# Calculated density, formation energy and mean nearest-neighbour distance: crystals of space group P3m1

Calculated density, formation energy and mean nearest-neighbour distance are given here for 10 crystals of space group P3m1. The method is HSE06, and the program is the unnamed code.

```
crystal      density (g/cm³)  formation energy (eV/atom)  mean nearest-neighbour distance (Å)
Rb2KTa3O9              7.615                     -2.6690                               2.1072
Rb2KTaNb2O9            5.998                     -2.5756                               2.0622
RbK2Nb3O9              4.918                     -2.5636                               2.0489
Zr2Ta2CN              10.622                     -0.9317                               2.2129
Ta2V2CN               11.286                     -0.7889                               2.0623
Al2AgAuS4              5.537                     -0.7467                               2.3915
AlGaAg2S4              4.896                     -0.6559                               2.4295
TiMoSiC3               4.827                      0.1215                               1.9439
AlB3As3N               4.547                      0.2890                               1.9519
Si2Ge3C                4.394                      0.4393                               2.1947
```

Of the crystals in the table, Si2Ge3C has the highest formation energy, at 0.4393 eV/atom. The lowest formation energy belongs to Rb2KTa3O9, at -2.6690 eV/atom. The table shows a tendency. As the formation energy grows, the density mostly falls. One exception is Ta2V2CN. Its formation energy of -0.7889 eV/atom exceeds the -2.5756 eV/atom of Rb2KTaNb2O9. Its density, 11.286 g/cm³, is nevertheless higher than the 5.998 g/cm³ of Rb2KTaNb2O9. Split the table by whether the crystals contain rubidium. The 3 that do have a mean formation energy of -2.6027 eV/atom. The others have a mean of -0.3248 eV/atom.